Below are 7 films with (0001) faces that contain oxygen with their minimum direct gap and surface energy. We computed them with PBE, using FLEUR.

```
crystal      crystal structure    film  minimum direct gap (eV)  surface energy (J/m²)
Lu2O3(0001)              P-3m1  17.3 Å                     3.73                   0.62
Rh2O3(0001)               R-3c   9.3 Å                     0.45                   1.18
La2O3(0001)              P-3m1   6.2 Å                     3.98                   0.63
MgO(0001)             P6_3/mmc  10.6 Å                     3.43                   0.78
Y2O3(0001)               P-3m1  11.8 Å                     4.21                   0.69
Ga2O3(0001)               R-3c   9.1 Å                     2.68                   0.86
In2O3(0001)               R-3c   9.8 Å                     1.35                   1.02
```

Where the surface energy is higher, the minimum direct gap is usually smaller. Not all crystals follow this. Y2O3(0001) has a higher surface energy than Lu2O3(0001), 0.69 J/m² against 0.62 J/m². Its minimum direct gap, 4.21 eV, is still larger than the 3.73 eV of Lu2O3(0001). Across the table, the minimum direct gap ranges from 0.45 eV for Rh2O3(0001) to 4.21 eV for Y2O3(0001).